## Calculated electron affinity, band gap and ionisation energy for films that contain nitrogen

The electron affinity, band gap and ionisation energy of 11 films that contain nitrogen were calculated with LDA, using CP2K, and are given in the table. All structures had been relaxed with PBE before these calculations.

```
crystal,crystal structure,film,electron affinity (eV),band gap (eV),ionisation energy (eV)
AlGaInN3(11-20),P3m1,4.9 Å,4.8,0.6,5.394
Al2GaInN4(11-20),P3m1,4.9 Å,4.7,0.9,5.552
Si3N4(0001),P6_3/m,7.3 Å,4.4,1.8,6.195
Al5InN6(10-10),P31m,4.8 Å,4.2,1.7,5.827
In5As4N(11-20),R3m,4.2 Å,4.0,1.4,5.374
Al2GaAs2N(100),Imm2,7.6 Å,4.0,1.3,5.290
Sc3AlN4(11-20),R-3m,7.8 Å,3.5,0.2,3.693
Sc5AlN6(100),C2/m,6.7 Å,3.3,0.4,3.697
AlN(11-20),P6_3/mmc,5.0 Å,3.3,2.1,5.323
Sc3Al2N5(010),Immm,4.4 Å,3.2,1.0,4.172
YSc2AlN4(11-20),R3m,8.0 Å,2.4,1.5,3.936
```

Of all entries, AlGaInN3(11-20) has the largest electron affinity, 4.8 eV, and YSc2AlN4(11-20) the smallest electron affinity, 2.4 eV. Crystals with a larger electron affinity mostly have a higher ionisation energy, with some exceptions. Sc3AlN4(11-20) and Sc3Al2N5(010) go against this: Sc3AlN4(11-20) has the larger electron affinity (3.5 eV against 3.2 eV) but the lower ionisation energy (3.693 eV against 4.172 eV). For the 4 crystals that contain scandium, mean electron affinity is 3.1 eV. For all others it is 4.2 eV.